The band gaps of crystals of space group Pmn2_1 from calculation

We start with 8 crystals of space group Pmn2_1. Their band gaps were calculated with optB88-vdW in CP2K, and the table shows the results. The structures themselves come from an earlier relaxation with r2SCAN, not from the method used for the properties. The mean atomic mass, by contrast, is not a result of the calculations. It can be found from the formula.

| crystal | band gap (eV) | mean atomic mass (u) |
|---|---|---|
| PtRu | 0.000 | 148.1 |
| HfTaN | 0.000 | 124.5 |
| ZnCdO2 | 0.165 | 52.4 |
| ZnCdSe2 | 0.704 | 83.9 |
| ZnCdTe2 | 0.742 | 108.2 |
| K3AuSi3Ge | 0.833 | 58.9 |
| CdZnS2 | 1.384 | 60.5 |
| GaHO2 | 3.369 | 25.7 |

Crystals with a higher mean atomic mass tend to have a smaller band gap, although the trend is not strict. Look at ZnCdTe2 and ZnCdO2 to see that the rule is not strict: ZnCdTe2 has a higher mean atomic mass (108.2 u against 52.4 u), but a larger band gap (0.742 eV against 0.165 eV).